**Computed elastic constant C12, maximum zone-centre phonon frequency without LO shift and Young's modulus for a set of crystals of three elements**

Each row of the table corresponds to one of 9 crystals of three elements and gives its elastic constant C12, maximum zone-centre phonon frequency without LO shift and Young's modulus. The values were calculated with LDA using SIESTA.

```
crystal            C12 (GPa)  max. phonon at Γ, no LO shift (cm⁻¹)  Young's modulus (GPa)
ZrSiC2 (P-6m2)         262.7                                805.87                     95
HfMoN2 (P-3m1)         194.1                                600.16                    528
SrHfCu10 (P6/mmm)      108.4                                358.83                    151
YInN2 (P4/mmm)          87.1                                471.36                    276
MgAgP (P-62m)           84.1                                316.42                     82
Zn3TeS2 (P3m1)          58.7                                360.87                     77
AgInTe2 (I-42d)         47.3                                175.77                     41
BaNa2S2 (P-3m1)         26.0                                229.12                     59
NaLi5Bi2 (P3m1)         13.4                                388.89                     49
```

Looking at the Young's modulus and the maximum zone-centre phonon frequency without LO shift side by side, the two tend to increase together: a higher Young's modulus mostly comes with a higher maximum zone-centre phonon frequency without LO shift. One departure from this trend is MgAgP: its Young's modulus of 82 GPa is higher than that of NaLi5Bi2 (49 GPa), yet its maximum zone-centre phonon frequency without LO shift, 316.42 cm⁻¹, is lower than the 388.89 cm⁻¹ of NaLi5Bi2. The maximum zone-centre phonon frequency without LO shift is highest for ZrSiC2, with 805.87 cm⁻¹, and lowest for AgInTe2, with 175.77 cm⁻¹.